## Values of electronic permittivity and minimum direct gap for a set of crystals of four elements

Here are 12 crystals of four elements with their electronic permittivity and minimum direct gap, calculated with PBE using VASP.

```
crystal            electronic relative permittivity  minimum direct gap (eV)
CaHfMoO6 (F-43m)                               6.09                      1.4
CaCdAsBr (Pmm2)                                5.71                      1.5
MgCd2WO6 (I4/m)                                5.86                      1.7
Hf2GeSnO8 (Immm)                               4.62                      1.9
LiCuHBr (R3m)                                  4.27                      2.3
KLiTa2O6 (Pmm2)                                4.83                      2.3
TiSnPb2O6 (R3m)                                6.64                      2.6
Mg2ScTaO6 (Pmm2)                               3.69                      2.8
CsKTeCl6 (F-43m)                               3.08                      2.9
K3NaCr2O8 (P-3m1)                              2.72                      2.9
Sc2TiSiO7 (Cm)                                 4.10                      4.1
CsLiMoO4 (I-4)                                 2.57                      4.5
```

Of all the crystals here, CsLiMoO4 has the largest minimum direct gap (4.5 eV) and CaHfMoO6 the smallest (1.4 eV). On the whole, the electronic permittivity falls as the minimum direct gap rises in this table. TiSnPb2O6 and CaCdAsBr go the other way. The minimum direct gap is 2.6 eV for TiSnPb2O6 and 1.5 eV for CaCdAsBr, so larger for TiSnPb2O6, but the electronic permittivity of TiSnPb2O6 is higher, 6.64 against 5.71.